Tblite 0.8.0 calculations with GFN1-xTB provided the maximum gap near the Fermi level and change in volume per atom of the 14 point defects in crystals that contain tungsten in the table.

```
crystal    crystal structure                                                                defect  max. gap near the Fermi level (eV)  change in volume (%)
WMoSe3S                 P3m1                                            Cr-doped, cell of 24 atoms                                0.29                  -2.8
W3MoSe8                 Pmm2                                            As-doped, cell of 24 atoms                                0.32                  -3.2
WSe2                P6_3/mmc  As-doped, +2.4% biaxial strain in the (0001) plane, cell of 24 atoms                                0.38                  -2.5
W4SeS7                    Cm                                            Cl-doped, cell of 24 atoms                                0.40                   0.9
WMoSe4                 P-3m1                                             P-doped, cell of 36 atoms                                0.44                  -1.3
W2Se3S                    Cm                                                                25% Nb                                0.76                  -2.8
W2SeS3                  C2/m                                            Cr-doped, cell of 24 atoms                                0.81                  -2.1
WS2                 P6_3/mmc                                                              6.25% As                                0.83                  -2.3
WMoSe2S2                P3m1                                            Te-doped, cell of 48 atoms                                0.96                   0.0
W3MoS8                  Pmm2                                            As-doped, cell of 24 atoms                                0.97                  -2.1
WMo2Se3S3                 Cm                                                               11.1% P                                1.02                  -1.1
WMoSeS3                 P3m1                                                              8.33% Cl                                1.04                   1.9
WMoS4                  P-6m2                                                               6.25% P                                1.06                  -1.2
WSeS                     R3m                                            Cl-doped, cell of 36 atoms                                1.14                   0.1
```

Cl-doped WSeS has the largest maximum gap near the Fermi level in the table, 1.14 eV. The smallest value, 0.29 eV, belongs to Cr-doped WMoSe3S. In general, the maximum gap near the Fermi level is larger where the change in volume per atom is larger. Although Cl-doped W4SeS7 has a larger change in volume per atom than As-doped W3MoS8 (0.9 % and -2.1 %), its maximum gap near the Fermi level of 0.40 eV is smaller than the 0.97 eV of As-doped W3MoS8. The 11 crystals that contain sulfur have a mean maximum gap near the Fermi level of 0.84 eV, the others a mean of 0.38 eV.